For 15 crystals with the cubic perovskite structure, the lattice parameter a and bulk modulus given below were obtained from SevenNet-l3i5 calculations performed in SevenNet.

| crystal | a (Å) | bulk modulus (GPa) |
|---|---|---|
| LiPbBr3 | 5.9375 | 16.99 |
| RbPbBr3 | 5.9847 | 18.85 |
| CsHgF3 | 4.6666 | 48.30 |
| LaFeSe3 | 4.7961 | 70.39 |
| LaAlSe3 | 4.9316 | 76.54 |
| RbNiF3 | 4.1349 | 82.37 |
| PbBiO3 | 4.3691 | 110.48 |
| BaSnO3 | 4.1875 | 139.28 |
| BaZrO3 | 4.2555 | 148.76 |
| SrHfO3 | 4.1406 | 164.36 |
| BaNbO3 | 4.1544 | 166.87 |
| HfGeO3 | 4.0888 | 171.08 |
| GeSnO3 | 4.0338 | 172.81 |
| BaTaO3 | 4.1305 | 182.98 |
| BaSiO3 | 3.8384 | 195.38 |

With 5.9847 Å, RbPbBr3 shows the largest lattice parameter a of the crystals listed, whereas BaSiO3 shows the smallest lattice parameter a, 3.8384 Å. The data show a tendency for the bulk modulus to be lower in crystals whose lattice parameter a is larger. The tendency does not hold for BaZrO3 relative to RbNiF3: with 4.2555 Å against 4.1349 Å, BaZrO3 has the larger lattice parameter a, but its bulk modulus of 148.76 GPa is higher than that of RbNiF3, 82.37 GPa. RbNiF3 and BaTaO3 have nearly the same lattice parameter a (4.1349 Å and 4.1305 Å), but their bulk modulus differs clearly: 82.37 GPa against 182.98 GPa.